For 10 crystals of space group Pmm2, the density of states near the Fermi level and Fermi velocity given here were computed with PW91, using FLEUR MaX-R8.1. All structures were first relaxed with PBEsol, and the properties were then calculated on those geometries. The mean atomic mass in the table is not a calculated result but follows directly from the chemical formula.

| crystal | DOS within 0.2 eV of the Fermi level (states/eV per atom) | mean Fermi velocity (×10⁵ m/s) | mean atomic mass (u) |
|---|---|---|---|
| AlGaAsN | 0.155 | 4.557 | 46.41 |
| GaInAsN | 0.237 | 5.127 | 68.37 |
| GaSbAsN | 0.243 | 5.619 | 70.10 |
| TiNbSi2 | 0.583 | 4.591 | 49.24 |
| TaWC2 | 0.606 | 3.683 | 97.20 |
| CrWN2 | 0.621 | 3.381 | 65.96 |
| VWC2 | 0.724 | 2.963 | 64.70 |
| TiWC2 | 0.823 | 2.662 | 63.93 |
| ScZrTaV | 1.050 | 3.180 | 92.02 |
| MnFe3 | 1.111 | 3.079 | 55.62 |

No crystal here exceeds MnFe3 in density of states near the Fermi level, and none falls below AlGaAsN, whose value of 0.155 states/eV per atom compares with 1.111 states/eV per atom for MnFe3. The density of states near the Fermi level and the Fermi velocity largely move against each other, and a lower Fermi velocity is found mostly among the crystals whose density of states near the Fermi level is higher. Among the crystals that break the pattern are GaSbAsN and AlGaAsN, where a higher density of states near the Fermi level for GaSbAsN (0.243 states/eV per atom against 0.155 states/eV per atom) goes with a higher Fermi velocity (5.619 ×10⁵ m/s against 4.557 ×10⁵ m/s). Another departure from the trend appears with ScZrTaV and VWC2. Although the density of states near the Fermi level of ScZrTaV is higher (1.050 states/eV per atom compared with 0.724 states/eV per atom for VWC2), its Fermi velocity (3.180 ×10⁵ m/s) is higher than that of VWC2 (2.963 ×10⁵ m/s). A mean density of states near the Fermi level of 0.212 states/eV per atom is found for the 3 crystals that contain gallium, compared with 0.788 states/eV per atom for all other entries.